Each row gives the calculated density of states near the Fermi level and lattice parameter a for one of 10 crystals of space group P3m1 that contain platinum. The calculations used LDA, run in SIESTA.

\begin{tabular}{lrr}
\hline
crystal & DOS within 0.2 eV of the Fermi level (states/eV per atom) & a (Å) \\
\hline
Al3NiPt & 0.20 & 4.08 \\
Pt3Se5S & 0.23 & 3.70 \\
Pt3TeSe5 & 0.31 & 3.79 \\
Pt3Te2Se4 & 0.33 & 3.85 \\
PtTeSe & 0.35 & 3.89 \\
PtW2S6 & 0.37 & 3.18 \\
PtMoTeSe3 & 0.57 & 3.44 \\
FeNiPt & 0.86 & 2.62 \\
Co5CuPt2 & 0.87 & 2.58 \\
CoNiPt2 & 1.17 & 2.65 \\
\hline
\end{tabular}

A higher density of states near the Fermi level generally goes with a smaller lattice parameter a. PtTeSe and Pt3Se5S depart from this. PtTeSe has the higher density of states near the Fermi level (0.35 states/eV per atom against 0.23 states/eV per atom), yet its lattice parameter a is larger (3.89 Å against 3.70 Å). No crystal in the table exceeds the lattice parameter a of Al3NiPt, which is 4.08 Å. None falls below that of Co5CuPt2, which is 2.58 Å.